Minimum direct gap, electron affinity and ionisation energy of sheets that contain hafnium

For 8 sheets that contain hafnium, the table gives minimum direct gap, electron affinity and ionisation energy. The values come from PBE0@PBE calculations run in GPAW 26.7.0. Geometries come from a prior relaxation with PBE+D3(BJ).

```
crystal,form,minimum direct gap (eV),electron affinity (eV),ionisation energy (eV)
ZrHf3S8,single layer,2.78,4.49,7.3
HfS2,2 layers,3.73,4.51,7.2
HfPtS4,2 layers,2.62,4.67,6.9
HfS3,2 layers,2.74,4.12,6.8
HfSn2Se6,single layer,2.24,5.01,6.7
Zr3HfSe8,2 layers,1.80,4.51,6.3
ZrHf2Se6,4 layers,2.68,4.52,6.2
ZrHfSe4,2 layers,1.79,4.49,6.2
```

Electron affinity ranges from 4.12 eV for HfS3 up to 5.01 eV for HfSn2Se6. In this table, electron affinity and minimum direct gap show no clear relation. Similar electron affinities (4.52 eV for ZrHf2Se6, 4.49 eV for ZrHfSe4) do not bring similar minimum direct gaps here: 2.68 eV against 1.79 eV.